Here are band gap and lattice parameter a for 10 crystals of space group P6_3mc that contain sulfur. None of these are measured. They were calculated with PBE in GPAW. Unlike the other columns, the mean atomic mass is not computed. The formula gives it.

| crystal | band gap (eV) | a (Å) | mean atomic mass (u) |
|---|---|---|---|
| MnZn4S5 | 0.5 | 3.8665 | 47.7 |
| ZnS | 2.0 | 3.8466 | 48.7 |
| Zn2SeS | 1.4 | 3.9444 | 60.4 |
| Zn3Se2S | 1.3 | 3.9764 | 64.4 |
| ZnHgS2 | 0.4 | 4.0247 | 82.5 |
| Cd2SeS | 0.7 | 4.2781 | 84.0 |
| ZnPbSeS | 0.7 | 3.9726 | 95.9 |
| HgS | 0.0 | 4.2477 | 116.3 |
| PbS | 0.5 | 4.1405 | 119.6 |
| Hg2SeS | 0.0 | 4.3377 | 128.1 |

Sort the crystals by lattice parameter a. The mean atomic mass then mostly rises along the list. So a larger lattice parameter a tends to go with a higher mean atomic mass. ZnHgS2 and ZnPbSeS are one exception. The lattice parameter a of ZnHgS2 is larger (4.0247 Å against 3.9726 Å). But its mean atomic mass is lower (82.5 u against 95.9 u). Now a series with one element going down a group: Zn2SeS 3.9444 Å, Cd2SeS 4.2781 Å, Hg2SeS 4.3377 Å. The lattice parameter a rises at each step. The largest lattice parameter a in the table belongs to Hg2SeS. The smallest belongs to ZnS.